This table gives calculated maximum gap near the Fermi level and change in volume per atom for 13 point defects in crystals that contain hafnium. The method is PBE, and the program is Quantum ESPRESSO.

| crystal | crystal structure | defect | max. gap near the Fermi level (eV) | change in volume (%) |
|---|---|---|---|---|
| SrHfO3 | I4/mcm | Ni-doped, cell of 40 atoms | 2.79 | -2.440 |
| HfSi2SnO8 | I-4m2 | Ge-doped, cell of 48 atoms | 2.15 | -1.130 |
| Hf3TiO8 | I-42m | Ta-doped, cell of 24 atoms | 3.18 | -1.049 |
| HfGeO4 | I4_1/a | 25% Al | 4.13 | -0.155 |
| Zr2HfTiO8 | I-42m | V-doped, cell of 48 atoms | 2.27 | -0.027 |
| Li2HfMoO6 | R3 | W-doped, cell of 40 atoms | 2.54 | 0.076 |
| HfO2 | P2_1/c | 6.25% N | 3.25 | 0.677 |
| HfTi2GeO8 | P2/m | N-doped, cell of 24 atoms | 0.63 | 0.771 |
| HfTi3O8 | P2/m | 6.25% F | 2.07 | 1.704 |
| HfSn3O8 | P2/m | 12.5% N | 0.71 | 1.949 |
| HfZn2SnO6 | R3 | 25% Ag | 1.71 | 2.267 |
| Hf2NiPtGe2 | P-4m2 | Au-doped, cell of 24 atoms | 0.35 | 2.483 |
| HfTiGe2O8 | Cmmm | Ta-doped, cell of 24 atoms | 1.48 | 3.218 |

As a rule, though not without exceptions, a larger change in volume per atom goes with a smaller maximum gap near the Fermi level in this table. Compare HfO2 with 6.25% N with Ge-doped HfSi2SnO8: a larger change in volume per atom for HfO2 with 6.25% N (0.677 % against -1.130 %) comes with a larger maximum gap near the Fermi level (3.25 eV against 2.15 eV). HfGeO4 with 25% Al and Ni-doped SrHfO3 also break the trend. The change in volume per atom of HfGeO4 with 25% Al is larger (-0.155 % vs. -2.440 %), but its maximum gap near the Fermi level is larger (4.13 eV vs. 2.79 eV). The largest maximum gap near the Fermi level belongs to HfGeO4 with 25% Al (4.13 eV), the smallest maximum gap near the Fermi level to Au-doped Hf2NiPtGe2 (0.35 eV).